**Results for crystals of three elements: density and mean nearest-neighbour distance**

For 16 crystals of three elements we calculated the density and mean nearest-neighbour distance with MACE-MPA-0+D3(BJ) in MACE 0.3.16, and the results are in the table below. The mean atomic mass column is taken from the formula rather than from the calculations.

\begin{tabular}{lrrrr}
\hline
crystal & structure & mean atomic mass (u) & density (g/cm³) & mean nearest-neighbour distance (Å) \\
\hline
LuGaO3 & R32 & 59 & 8.4 & 2.05 \\
TiSnS4 & P-3m1 & 49 & 4.0 & 2.50 \\
Mg5CdO6 & Cm & 27 & 3.6 & 1.98 \\
LiInO2 & P4\_12\_12 & 38 & 4.7 & 1.97 \\
MgZnO2 & Pm & 30 & 4.2 & 1.97 \\
Al2SeS2 & Imm2 & 39 & 2.9 & 2.30 \\
Sc4Al3N7 & R-3m & 26 & 4.3 & 2.14 \\
SrZr3O6 & R32 & 46 & 5.7 & 2.13 \\
BC2N & P222\_1 & 12 & 3.4 & 1.55 \\
Cs3ZnCl5 & I4/mcm & 71 & 3.4 & 2.82 \\
LaSc3O6 & Imm2 & 37 & 4.9 & 2.09 \\
GaInN2 & Pmc2\_1 & 53 & 6.6 & 2.00 \\
W2SeS3 & Pmm2 & 90 & 8.1 & 2.43 \\
CuAgS & Cmcm & 68 & 6.3 & 2.31 \\
TaAsO4 & Cmmm & 53 & 7.2 & 2.02 \\
Sn4Se3S5 & Pm & 73 & 5.2 & 2.61 \\
\hline
\end{tabular}

On the whole, the mean atomic mass and the mean nearest-neighbour distance go up together: a higher mean atomic mass tends to come with a larger mean nearest-neighbour distance. The trend breaks for GaInN2 and Sc4Al3N7. GaInN2 has a mean atomic mass of 53 u and Sc4Al3N7 one of 26 u, yet the mean nearest-neighbour distance is 2.00 Å for GaInN2 and 2.14 Å for Sc4Al3N7, so smaller for GaInN2. In terms of mean nearest-neighbour distance, BC2N sits at the low end with 1.55 Å and Cs3ZnCl5 at the high end with 2.82 Å.